Listed below are 11 films that contain silicon with their density of states near the Fermi level, work function and surface energy. All values were calculated with PBEsol, using Quantum ESPRESSO.

| crystal | crystal structure | film | DOS within 0.2 eV of the Fermi level (states/eV per atom) | work function (eV) | surface energy (J/m²) |
|---|---|---|---|---|---|
| Ni3Si(111) | Cu3Au type | 8.0 Å | 1.011 | 5.09 | 2.3 |
| TiVSi2(010) | Cmmm | 8.4 Å | 0.791 | 3.97 | 1.5 |
| LaSi(010) | Pnma | 7.9 Å | 0.764 | 2.95 | 1.0 |
| TaSi2(0001) | P6_422 | 10.9 Å | 0.709 | 4.25 | 2.6 |
| CsSi(001) | Cmcm | 9.7 Å | 0.657 | 1.91 | 0.4 |
| VMo2Si5Ge(010) | Cm | 4.5 Å | 0.656 | 4.59 | 2.2 |
| CaMgSi(11-20) | P-6m2 | 11.4 Å | 0.565 | 3.83 | 1.0 |
| WMoSi4(110) | Cmme | 5.9 Å | 0.446 | 4.92 | 2.8 |
| BaSi2(11-20) | P6/mmm | 16.4 Å | 0.432 | 3.14 | 0.5 |
| ZrNiSi2(100) | Pmn2_1 | 9.6 Å | 0.416 | 4.11 | 1.6 |
| CaSi2(11-20) | CdI2 type | 3.9 Å | 0.354 | 4.15 | 0.9 |

Of the crystals listed, WMoSi4(110) has the highest surface energy (2.8 J/m²). The lowest belongs to CsSi(001) (0.4 J/m²). Crystals with a larger work function mostly have a higher surface energy as well. CaSi2(11-20) goes against this. Its work function is larger than that of TiVSi2(010) (4.15 eV against 3.97 eV), yet its surface energy is lower (0.9 J/m² against 1.5 J/m²).